The table lists volume per atom and density for 6 elemental crystals. All values were calculated with revPBE in VASP 6.6.1.

```
crystal  structure  volume per atom (Å³)  density (g/cm³)
Ir           Pm-3n                  15.3             20.9
Sb           Pm-3n                  28.4              7.1
Nb             bcc                  18.4              8.4
Pb          P6/mmm                  33.2             10.4
Nb           Pm-3m                  20.4              7.6
Na            C2/c                  39.5              1.0
```

As a rule, where the density is higher, the volume per atom is smaller. The tendency does not always hold. For Pb, the density is higher than for Nb (Pm-3m) (10.4 g/cm³ against 7.6 g/cm³), and still its volume per atom is larger (33.2 Å³ against 20.4 Å³).

Mean atomic mass decides it. For Pb it is 207.20 u, for Nb (Pm-3m) only 92.91 u. Because density is mean atomic mass over volume per atom, Pb ends up denser than Nb (Pm-3m) in spite of its larger volume per atom. Ir has the highest density in the table, 20.9 g/cm³. Na has the lowest, 1.0 g/cm³.

Volumes from revPBE tend to be slightly too large, which makes densities slightly too low.